The effective electron mass and band gap tabulated here were calculated for 6 crystals that contain hafnium. The calculations used rSCAN and were run in GPAW 26.7.0. Prior to these calculations, all structures had been relaxed using PBE. Mean atomic masses are included for reference. They are fixed by the composition and do not come from the calculations.

```
crystal    structure  electron mass (mₑ)  band gap (eV)  mean atomic mass (u)
ZrHf3O8         C222                 0.7          4.772                    63
ZrHf3O8        P-43m                 1.1          4.810                    63
HfGeO4          Cmmm                 0.3          2.005                    53
HfGeO4          Pmmm                 0.3          1.466                    53
HfGeO4         P-4m2                 0.3          1.345                    53
KScHfSnO6         Pm                 0.5          3.100                    48
```

Crystals with a larger effective electron mass tend, on the whole, to have a larger band gap as well. The largest band gap in the table belongs to ZrHf3O8 (P-43m) (4.810 eV). The smallest band gap belongs to HfGeO4 (P-4m2) (1.345 eV). Averaged over the 3 crystals that contain germanium, the band gap is 1.605 eV. For the remaining crystals the average is 4.227 eV.